# Net spin moments per atom across crystals that contain scandium

The rows hold 7 crystals that contain scandium. Their net spin moments per atom are calculated values, obtained with PW91 in SIESTA 5.4.2. Before these calculations, each structure was relaxed with PBE. Mean atomic masses follow from the formulas. They are not results of the calculations.

| crystal | structure | mean atomic mass (u) | net moment per atom (μB) |
|---|---|---|---|
| ScFeRh | Imma | 67.90 | 0.75 |
| ScMn5Sn2C2 | I4/mmm | 58.11 | 1.56 |
| Sc2GaFe3 | P6_3/mmc | 54.53 | 0.72 |
| RbScCuN2 | P-4m2 | 44.40 | 0.00 |
| Sc2MnS4 | spinel | 39.01 | 0.71 |
| ScTiO3 | R-3c | 28.16 | 0.20 |
| NaScMn2O6 | I-42m | 27.38 | 0.60 |

Where the mean atomic mass is higher, the net spin moment per atom is mostly larger too. RbScCuN2 and NaScMn2O6 go against this. RbScCuN2 has the higher mean atomic mass (44.40 u against 27.38 u) but the smaller net spin moment per atom (0.00 μB against 0.60 μB). The 3 crystals that contain manganese have a mean net spin moment per atom of 0.96 μB. The others average 0.42 μB.